Below you'll find 8 crystals that contain gold with their mean nearest-neighbour distance and density. These are calculated values. The method was PBE+D3, run in SIESTA. Mean atomic mass needs no calculation here. The formula alone gives it.

```json
[
  {"crystal": "AuBiH2F2", "structure": "R3m", "mean nearest-neighbour distance (Å)": 2.15, "mean atomic mass (u)": 74.3, "density (g/cm³)": 8.205},
  {"crystal": "AgAuIBr", "structure": "P3m1", "mean nearest-neighbour distance (Å)": 2.83, "mean atomic mass (u)": 127.9, "density (g/cm³)": 7.590},
  {"crystal": "AuBr", "structure": "P4_2/ncm", "mean nearest-neighbour distance (Å)": 2.52, "mean atomic mass (u)": 138.4, "density (g/cm³)": 8.756},
  {"crystal": "LiAuO", "structure": "I4/mmm", "mean nearest-neighbour distance (Å)": 1.98, "mean atomic mass (u)": 73.3, "density (g/cm³)": 9.131},
  {"crystal": "LiAuIBr", "structure": "P3m1", "mean nearest-neighbour distance (Å)": 2.71, "mean atomic mass (u)": 102.7, "density (g/cm³)": 6.276},
  {"crystal": "InAuTeSe", "structure": "P3m1", "mean nearest-neighbour distance (Å)": 2.67, "mean atomic mass (u)": 129.6, "density (g/cm³)": 6.973},
  {"crystal": "CuAuIBr", "structure": "P3m1", "mean nearest-neighbour distance (Å)": 2.72, "mean atomic mass (u)": 116.8, "density (g/cm³)": 7.646},
  {"crystal": "LuAuH2F2", "structure": "R3m", "mean nearest-neighbour distance (Å)": 2.04, "mean atomic mass (u)": 68.7, "density (g/cm³)": 8.061}
]
```

LiAuO has the highest density in the table, at 9.131 g/cm³. LiAuIBr has the lowest, at 6.276 g/cm³. Crystals with a higher density mostly have a smaller mean nearest-neighbour distance. It is a tendency, not a strict rule.

AgAuIBr and LiAuIBr go against this. AgAuIBr has the higher density, 7.590 g/cm³ against 6.276 g/cm³. Yet its mean nearest-neighbour distance is larger, 2.83 Å against 2.71 Å. Averaged over the 3 crystals that contain iodine, the density is 7.171 g/cm³. For the rest it is 8.225 g/cm³.